Computed change in volume per atom and distance to the site's neighbours for point defects in crystals that contain gallium

I've put the change in volume per atom and distance to the site's neighbours of 16 point defects in crystals that contain gallium into the table below. The figures come from GFN1-xTB calculations run in tblite.

```
crystal      crystal structure                      defect  change in volume (%)  mean distance to neighbours (Å)
Al6GaSbP6                  R3m  Hg-doped, cell of 42 atoms                   0.6                           2.7901
AlGa4As5                   I-4  Pb-doped, cell of 40 atoms                   3.2                           2.7887
Ga2In3P5                 I-4m2                      10% Te                   4.1                           2.7801
AlGa5As6                  P3m1  In-doped, cell of 48 atoms                   0.1                           2.6454
AlGaIn3P5                  R3m  Sb-doped, cell of 40 atoms                   0.5                           2.6160
Al2Ga3As5                  R3m                    6.67% Sn                   2.2                           2.6113
AlGaAsP                   Pmm2                    12.5% Se                   2.9                           2.5423
AlGaInP3                C222_1  Zn-doped, cell of 24 atoms                   1.1                           2.5347
GaAlP2                      Cm                      25% Zn                   1.0                           2.5209
Al2Ga3SbAs4                R3m                    8.33% Se                   1.2                           2.4573
GaAlAs2                   P3m1                    16.7% Ge                   1.9                           2.4451
Ga5SbAs4                   R3m  Al-doped, cell of 30 atoms                  -0.7                           2.4450
Ga6SbAs5                  P31m  Be-doped, cell of 36 atoms                  -3.0                           2.3549
Ga2In2AsP3                 R3m  Si-doped, cell of 32 atoms                  -0.3                           2.2969
Ga3InO6                     Cm   F-doped, cell of 30 atoms                   2.5                           2.1951
Ga2O3                     C2/m                    12.5% Ge                   3.4                           1.7789
```

- Ga2In3P5 with 10% Te has the largest change in volume per atom in the table, at 4.1 %, and Be-doped Ga6SbAs5 the smallest, at -3.0 %.
- Comparing distance to the site's neighbours with change in volume per atom across these crystals, I find no recognisable pattern.
- The 4 crystals that contain antimony have a mean change in volume per atom of -0.5 %, compared with 1.9 % for the rest.